This table gives the formation energy, density and mean nearest-neighbour distance for 9 crystals of space group I-4m2. The values come from calculations with r2SCAN+D3(BJ)-ATM, done in the unnamed code. The mean atomic mass depends only on the formula, not on the calculations.

```json
[
  {"crystal": "ZrTiO4", "formation energy (eV/atom)": -3.50, "density (g/cm³)": 4.4, "mean atomic mass (u)": 33.85, "mean nearest-neighbour distance (Å)": 1.98},
  {"crystal": "LuTaSi2O8", "formation energy (eV/atom)": -3.26, "density (g/cm³)": 7.0, "mean atomic mass (u)": 45.01, "mean nearest-neighbour distance (Å)": 1.71},
  {"crystal": "Hf2SiGeO8", "formation energy (eV/atom)": -3.15, "density (g/cm³)": 7.3, "mean atomic mass (u)": 48.81, "mean nearest-neighbour distance (Å)": 1.75},
  {"crystal": "Li2MgZrO4", "formation energy (eV/atom)": -2.99, "density (g/cm³)": 4.1, "mean atomic mass (u)": 24.18, "mean nearest-neighbour distance (Å)": 2.09},
  {"crystal": "TiGeO4", "formation energy (eV/atom)": -2.54, "density (g/cm³)": 4.7, "mean atomic mass (u)": 30.75, "mean nearest-neighbour distance (Å)": 1.89},
  {"crystal": "LaTaGe2O8", "formation energy (eV/atom)": -2.51, "density (g/cm³)": 6.5, "mean atomic mass (u)": 49.43, "mean nearest-neighbour distance (Å)": 1.84},
  {"crystal": "In2CuAsS2", "formation energy (eV/atom)": -0.55, "density (g/cm³)": 5.1, "mean atomic mass (u)": 72.04, "mean nearest-neighbour distance (Å)": 2.44},
  {"crystal": "In2AgAsSe2", "formation energy (eV/atom)": -0.46, "density (g/cm³)": 5.7, "mean atomic mass (u)": 95.06, "mean nearest-neighbour distance (Å)": 2.62},
  {"crystal": "In2CuAsTe2", "formation energy (eV/atom)": -0.35, "density (g/cm³)": 5.9, "mean atomic mass (u)": 103.88, "mean nearest-neighbour distance (Å)": 2.61}
]
```

In most cases, a higher mean atomic mass goes with a higher formation energy. The tendency fails for ZrTiO4 and Li2MgZrO4. Of the two, ZrTiO4 has the higher mean atomic mass, with 33.85 u against 24.18 u. But the formation energy of ZrTiO4 is lower: −3.50 eV/atom against −2.99 eV/atom. The tendency also fails for LuTaSi2O8 and TiGeO4. Of the two, LuTaSi2O8 has the higher mean atomic mass, 45.01 u against 30.75 u. Even so, its formation energy of −3.26 eV/atom is lower than the value of −2.54 eV/atom for TiGeO4. Of all crystals in the table, In2CuAsTe2 has the highest formation energy, at −0.35 eV/atom. The lowest formation energy belongs to ZrTiO4, at −3.50 eV/atom. The mean formation energy is −0.45 eV/atom for the 3 crystals that contain indium. It is −2.99 eV/atom for the remaining crystals.

Some of these crystals exist only on paper. Calculations like these do not show whether they can be made.